Here are 10 sulfur vacancies with their defect formation energy and gap between filled and empty levels. The values were calculated with LDA, using CP2K.

| crystal | crystal structure | defect | defect formation energy (eV) | gap between filled and empty levels (eV) |
|---|---|---|---|---|
| In2Cu2SeS3 | C2 | S vacancy (site 1 of 2), cell of 31 atoms | 2.3 | 0.320 |
| GeSb2Te3S | R3m | S vacancy, cell of 27 atoms | 1.4 | 0.000 |
| Sn4Se3S5 | P3m1 | S vacancy (site 1 of 5), cell of 35 atoms | 1.6 | 0.476 |
| Cd4SeS3 | P3m1 | S vacancy (site 3 of 3), cell of 31 atoms | 2.8 | 1.021 |
| GeSeS | – | S vacancy, sheet, cell of 35 atoms | 0.8 | 0.000 |
| GaInS2 | P-6m2 | S vacancy (next to 3 In), cell of 31 atoms | 2.1 | 0.539 |
| MoS2 | P6_3/mmc | S vacancy, +0.75% biaxial strain in the (0001) plane, cell of 23 atoms | 2.0 | 0.031 |
| ZnCd3S4 | Cm | S vacancy (site 1 of 4), cell of 31 atoms | 3.0 | 1.195 |
| SiSnS4 | P-4m2 | S vacancy (next to 2 Sn), cell of 23 atoms | 1.0 | 0.000 |
| FeS2 | Pnnm | S vacancy, cell of 23 atoms | 2.6 | 0.000 |

The S vacancy in ZnCd3S4 has the highest defect formation energy in the table, at 3.0 eV. The lowest defect formation energy belongs to the S vacancy in GeSeS, at 0.8 eV. On the whole, the defect formation energy goes up with the gap between filled and empty levels: where the gap between filled and empty levels is larger, the defect formation energy is mostly higher too. The tendency does not hold for the S vacancy in Sn4Se3S5 and the S vacancy in FeS2. Although the S vacancy in Sn4Se3S5 has a larger gap between filled and empty levels (0.476 eV against 0.000 eV), its defect formation energy (1.6 eV) is lower than that of the S vacancy in FeS2 (2.6 eV).